Band gaps of crystals that contain nitrogen

Below you'll find band gaps for 9 crystals that contain nitrogen. These are calculated values. I used GPAW 26.7.0 with MS2. The structures were relaxed with r2SCAN before these calculations. The mean atomic mass column comes straight from the formula, not from the calculations.

| crystal | structure | band gap (eV) | mean atomic mass (u) |
|---|---|---|---|
| Hf2N2O | I4/mmm | 2.109 | 80.2 |
| AlGaIn2AsN3 | P3m1 | 0.000 | 55.4 |
| NbN | NiAs type | 0.000 | 53.5 |
| ScInN2 | P4/mmm | 0.577 | 46.9 |
| Ti3Mo3C2N4 | P3m1 | 0.000 | 42.6 |
| Al2GaN3 | P4/nmm | 2.688 | 27.6 |
| AlGaBN3 | P3m1 | 3.182 | 24.9 |
| AlN | P4_2/mnm | 4.225 | 20.5 |
| AlBN2 | R3m | 3.584 | 16.5 |

Crystals with a higher mean atomic mass mostly have a smaller band gap. It's a tendency, not a rule. Compare Hf2N2O with Ti3Mo3C2N4. Hf2N2O has a higher mean atomic mass (80.2 u against 42.6 u). Its band gap, though, is larger: 2.109 eV against 0.000 eV.